Calculations with MACE-MPA-0 in MACE 0.3.16 gave the volume per atom, formation energy and maximum zone-centre phonon frequency without LO shift of the 14 crystals that contain lead in this table.

```
crystal             volume per atom (Å³)  formation energy (eV/atom)  max. phonon at Γ, no LO shift (cm⁻¹)
Ag2GePbTe4 (Ama2)                   32.0                       −0.14                                196.82
SnPbSeS (R3m)                       27.6                       −0.48                                177.23
ZnPbCl6 (R-3)                       26.2                       −0.85                                251.06
NiPb3P4 (I-42m)                     26.1                        0.12                                301.76
MgSnPbS3 (P3m1)                     23.4                       −0.73                                285.06
LiInPb2O6 (Pmm2)                    15.5                       −1.17                                599.62
BaIrPbO4 (I4mm)                     15.4                       −1.50                                535.12
Sr2HfPbO6 (P4/m)                    14.6                       −2.68                                677.41
Ti2SnPbO6 (P4mm)                    14.6                       −2.48                                800.93
SnPbO3 (Amm2)                       14.3                       −1.53                                589.76
HfRuPb2O6 (P4mm)                    13.8                       −1.89                                720.37
NbRuPb2O6 (P4/mmm)                  13.5                       −1.66                                618.91
MgSn2PbO6 (P4/mmm)                  13.4                       −1.57                                815.59
Li2SiPbO4 (P3_121)                  12.1                       −2.28                                859.90
```

Crystals with a larger volume per atom mostly have a lower maximum zone-centre phonon frequency without LO shift. Ti2SnPbO6 breaks this tendency: its volume per atom is larger than that of NbRuPb2O6 (14.6 Å³ against 13.5 Å³), yet its maximum zone-centre phonon frequency without LO shift is higher (800.93 cm⁻¹ against 618.91 cm⁻¹).